### Computed net spin moments per atom of crystals that contain oxygen

PW91 calculations in FLEUR MaX-R8.1 supplied the net spin moments per atom of the 16 crystals that contain oxygen in the following table. No relaxation was performed at this stage. The structures had already been relaxed with PBE. The mean atomic mass is not a calculated result. It follows directly from the chemical formula.

| crystal | structure | mean atomic mass (u) | net moment per atom (μB) |
|---|---|---|---|
| GdBi2BrO4 | P4/mmm | 90 | 0.88 |
| NdBi2BrO4 | P4/mmm | 88 | 0.37 |
| Pt2RhIrO8 | Immm | 68 | 0.02 |
| CdNiO2 | Fd-3m | 51 | 0.50 |
| Sr3Ru2O7 | I4/mmm | 48 | 0.33 |
| BaVO3 | cubic perovskite | 47 | 0.07 |
| Sr2ScRuO6 | R-3 | 42 | 0.30 |
| Co7AgO8 | R-3m | 41 | 0.02 |
| NaRuO2 | R-3m | 39 | 0.25 |
| Na4IrO4 | I4/m | 39 | 0.33 |
| MnCu6O8 | R-3m | 38 | 0.19 |
| SrCaScRuO6 | R3 | 37 | 0.30 |
| FeO | R-3m | 36 | 0.00 |
| LiCo7O8 | R-3m | 34 | 0.19 |
| TiFeO3 | R3c | 30 | 0.80 |
| Li3NbFe3O8 | R-3m | 27 | 0.93 |

No clear relation between the net spin moment per atom and the mean atomic mass appears in this table. No crystal in the table exceeds Li3NbFe3O8 in net spin moment per atom (0.93 μB), and none falls below FeO (0.00 μB).